# The formation energy, transverse speed of sound, Young's modulus and bulk modulus of crystals of space group I4_1/amd

The table below lists the formation energy, transverse speed of sound, Young's modulus and bulk modulus of 7 crystals of space group I4_1/amd, all calculated with PBEsol in the unnamed code.

| crystal | formation energy (eV/atom) | transverse speed of sound (km/s) | Young's modulus (GPa) | bulk modulus (GPa) |
|---|---|---|---|---|
| TiNbC2 | -0.820 | 5.8 | 531 | 296.7 |
| MnB | -0.541 | 5.2 | 443 | 265.8 |
| IrO2 | -0.581 | 2.8 | 212 | 206.5 |
| ZrO2 | -3.472 | 2.8 | 106 | 183.4 |
| Sc2N | -1.356 | 4.6 | 195 | 119.2 |
| TiSiS4 | -0.861 | 3.9 | 118 | 92.8 |
| GaCuTe2 | -0.084 | 2.1 | 85 | 70.4 |

Of all the crystals in the table, TiNbC2 has the highest transverse speed of sound at 5.8 km/s, while GaCuTe2 has the lowest transverse speed of sound at 2.1 km/s. The Young's modulus and the transverse speed of sound mostly go up together in this table: a higher Young's modulus usually comes with a higher transverse speed of sound. Not all crystals follow this pattern. The Young's modulus is higher for IrO2 (212 GPa) than for TiSiS4 (118 GPa), whereas the transverse speed of sound of IrO2 (2.8 km/s) is lower than that of TiSiS4 (3.9 km/s).